### Effective hole mass, formation energy and mean nearest-neighbour distance of crystals that contain aluminium: calculated values

Calculations were carried out with VASP at the r2SCAN level for 15 crystals that contain aluminium. The effective hole mass, formation energy and mean nearest-neighbour distance obtained are listed below.

| crystal | hole mass (mₑ) | formation energy (eV/atom) | mean nearest-neighbour distance (Å) |
|---|---|---|---|
| Li2AlInTe4 (I-4) | 0.5 | −0.83 | 2.6858 |
| AlGa4Sb4As (Cm) | 0.1 | −0.26 | 2.5826 |
| Al3GaSb3P (R3m) | 0.2 | −0.30 | 2.5168 |
| AlGa5In2As8 (Cm) | 0.1 | −0.44 | 2.4706 |
| Al3Ga4As7 (Cm) | 0.2 | −0.53 | 2.4541 |
| Al2GaInS6 (P-6m2) | 0.2 | −0.70 | 2.4428 |
| Al3Ga3As2P4 (Pmm2) | 0.3 | −0.59 | 2.3849 |
| Al2Ga3InP6 (P3m1) | 0.4 | −0.54 | 2.3794 |
| ScAlIn2N4 (I-4m2) | 0.8 | −0.75 | 2.1447 |
| Sc5Al3N8 (C2/m) | 0.4 | −1.84 | 2.1364 |
| Al2GaB3P6 (P3m1) | 0.4 | −0.28 | 2.0985 |
| LaLuYAlO6 (R3) | 2.6 | −3.57 | 2.0548 |
| ScAlTl2F8 (I4/mmm) | 1.5 | −3.38 | 2.0410 |
| YSc3Al2N6 (Pm) | 0.5 | −1.76 | 2.0302 |
| Y2ScAl8InN12 (Cm) | 1.5 | −1.58 | 1.9353 |

The extremes of the formation energy are given by AlGa4Sb4As with −0.26 eV/atom at the upper end and by LaLuYAlO6 with −3.57 eV/atom at the lower end. The formation energy and the effective hole mass are found to change in opposite directions in most cases. ScAlIn2N4 goes against this: its formation energy is higher than that of Sc5Al3N8 (−0.75 eV/atom against −1.84 eV/atom), yet its effective hole mass is larger (0.8 mₑ against 0.4 mₑ). Averaged over the 8 crystals that contain gallium, the formation energy is −0.46 eV/atom. For the remaining crystals, the average is −1.96 eV/atom.

It should be kept in mind that the synthesis of all these crystals is not demonstrated by such calculations, and some are known only on paper.